### Distance to the site's neighbours, change in volume per atom and maximum gap near the Fermi level of point defects in crystals that contain zinc

For 15 point defects in crystals that contain zinc, the distance to the site's neighbours, change in volume per atom and maximum gap near the Fermi level were calculated with PBEsol using VASP 6.6.1, and the results are collected in the table.

| crystal | crystal structure | defect | mean distance to neighbours (Å) | change in volume (%) | max. gap near the Fermi level (eV) |
|---|---|---|---|---|---|
| Mg5ZnO6 | C2/m | 20% Au | 2.32 | 8.80 | 0.510 |
| MgZn2O3 | R3 | 8.33% Cl | 2.48 | 5.93 | 1.312 |
| InGaZnO4 | R3m | Sb-doped, cell of 28 atoms | 2.19 | 4.71 | 0.842 |
| ZnGeN2 | R3m | Bi-doped, cell of 28 atoms | 2.31 | 3.74 | 0.972 |
| Zn3P2S8 | P-4n2 | Ga-doped, cell of 26 atoms | 2.46 | 2.56 | 1.430 |
| MgZnO2 | P3m1 | In-doped, −1.5% biaxial strain in the (0001) plane, cell of 36 atoms | 2.09 | 1.73 | 1.273 |
| Zn2SeS | R3m | Ga-doped, cell of 28 atoms | 2.51 | 1.69 | 0.968 |
| MgZn7O8 | P3m1 | In-doped, cell of 48 atoms | 2.10 | 1.69 | 0.399 |
| Zn2CdHgTe4 | I-4 | In-doped, cell of 32 atoms | 2.91 | 1.09 | 0.414 |
| Zn2CdHgS4 | R3m | Se-doped, cell of 32 atoms | 2.55 | 0.89 | 0.507 |
| Mg2ZnS3 | P-3m1 | Al-doped, cell of 24 atoms | 2.48 | 0.33 | 1.352 |
| MgZnTe2 | P-4m2 | 12.5% Sb | 2.69 | −0.12 | 0.982 |
| Ti2ZnCdO6 | R3 | Cu-doped, cell of 40 atoms | 2.11 | −0.29 | 2.039 |
| ZnTe | I-4m2 | 25% Li, +1.5% biaxial strain in the (001) plane | 2.67 | −0.36 | 1.490 |
| ZnCoO3 | R-3 | Ga-doped, cell of 40 atoms | 1.93 | −0.36 | 0.468 |

The distance to the site's neighbours ranged from 1.93 Å for Ga-doped ZnCoO3 to 2.91 Å for In-doped Zn2CdHgTe4, so these two crystals had the smallest and the largest distance to the site's neighbours in the set. The distance to the site's neighbours did not follow the change in volume per atom in any clear way across these crystals. Splitting the table gave a mean distance to the site's neighbours of 2.76 Å for the 3 crystals that contain tellurium and of 2.29 Å for the rest.